Computed band gaps for crystals that contain selenium

Below are 7 crystals that contain selenium with their band gaps. The values come from calculations with optB86b-vdW+U, run in VASP. All calculations start from structures relaxed with PBEsol. The mean atomic mass is fixed by the formula. It is not an output of the calculations.

\begin{tabular}{lrr}
\hline
crystal & mean atomic mass (u) & band gap (eV) \\
\hline
TiSe2O6 (P2\_1/c) & 33.5 & 2.84 \\
Fe2SeO (Cmmm) & 51.7 & 0.79 \\
Zn5SeS4 (I-4m2) & 53.4 & 2.32 \\
VSe (Cmcm) & 65.0 & 2.07 \\
Cd5SeS4 (I-4m2) & 76.9 & 0.87 \\
Hg5SeS4 (I-4m2) & 121.0 & 0.00 \\
Pb5SeS4 (I-4m2) & 124.3 & 0.54 \\
\hline
\end{tabular}

Most pairs of crystals follow one pattern. The one with the larger band gap has the lower mean atomic mass. An exception is VSe. It has a larger band gap than Fe2SeO (2.07 eV and 0.79 eV), yet a higher mean atomic mass (65.0 u and 51.7 u). At 2.84 eV, the band gap of TiSe2O6 is the largest here. The band gap of Hg5SeS4, 0.00 eV, is the smallest.